Point defects in crystals that contain cadmium compared by substitution energy and maximum gap near the Fermi level

The 11 point defects in crystals that contain cadmium in this table are compared by substitution energy and maximum gap near the Fermi level. The calculations used PBE and were run in Quantum ESPRESSO 7.5.

```
crystal      crystal structure                      defect  substitution energy (eV)  max. gap near the Fermi level (eV)
Mn3Cd2O8                P6_3mc   N-doped, cell of 26 atoms                      3.49                                0.51
Cd2SeSO8                    Pm  Ag-doped, cell of 24 atoms                      2.96                                1.58
Mg2Cd2Te3Se               Amm2  Bi-doped, cell of 32 atoms                      2.50                                0.59
Mg2ZnCdO4               P4/mmm  Na-doped, cell of 32 atoms                      2.26                                0.44
ZnCdSnO4                  Pmma  Bi-doped, cell of 28 atoms                      2.12                                0.73
Lu2CdS4                 spinel  Ag-doped, cell of 28 atoms                      1.95                                1.23
AlInCdO4                  Imma  Tl-doped, cell of 28 atoms                      1.50                                0.68
MgZnCd2Te4                 I-4  Cu-doped, cell of 32 atoms                      1.44                                1.02
MgZnCdO3                  Imm2  Sb-doped, cell of 30 atoms                      1.20                                1.08
ZnCd2SeS2                 P3m1  In-doped, cell of 24 atoms                      0.74                                0.32
Cd2HgS3                   Imm2  Cl-doped, cell of 30 atoms                     -0.10                                0.51
```

The table shows no clear relation between maximum gap near the Fermi level and substitution energy. The maximum gap near the Fermi level is largest for Ag-doped Cd2SeSO8 (1.58 eV) and smallest for In-doped ZnCd2SeS2 (0.32 eV). The defects carry no charge, and the atoms added or removed are exchanged with the pure elements.